For this exercise, the mean nearest-neighbour distance and surface energy of 13 films that contain oxygen were calculated with MACE-MPA-0, using MACE, and collected in the table below.

| crystal | crystal structure | film | mean nearest-neighbour distance (Å) | surface energy (J/m²) |
|---|---|---|---|---|
| CaSnO3(0001) | R-3 | 20.3 Å | 2.13 | 0.88 |
| Y2O3(0001) | R-3c | 5.1 Å | 2.12 | 1.33 |
| La2AlFeO6(11-20) | R-3 | 8.3 Å | 2.00 | 0.94 |
| YTaO4(010) | P2/c | 10.8 Å | 1.97 | 0.60 |
| ZnO(110) | zinc blende | 11.3 Å | 1.97 | 0.94 |
| GaInO3(100) | C2/m | 19.0 Å | 1.93 | 0.40 |
| NbNO(110) | I4_1md | 9.7 Å | 1.91 | 1.23 |
| Nb2Cu3O8(001) | P-1 | 11.5 Å | 1.90 | 0.70 |
| TiNbO4(001) | P2_1/c | 7.6 Å | 1.90 | 0.80 |
| TiO2(001) | C2/m | 19.0 Å | 1.87 | 0.35 |
| Cu2O(111) | Pn-3m | 9.8 Å | 1.86 | 0.78 |
| MgTi2O5(001) | Cmcm | 10.0 Å | 1.86 | 1.11 |
| ZnBe3O4(010) | Amm2 | 17.0 Å | 1.67 | 1.18 |

At one end of the range stood Y2O3(0001), with a surface energy of 1.33 J/m², the highest surface energy in the table. At the other end stood TiO2(001), with 0.35 J/m². Knowing the surface energy of a crystal in this set did not tell us much about its mean nearest-neighbour distance.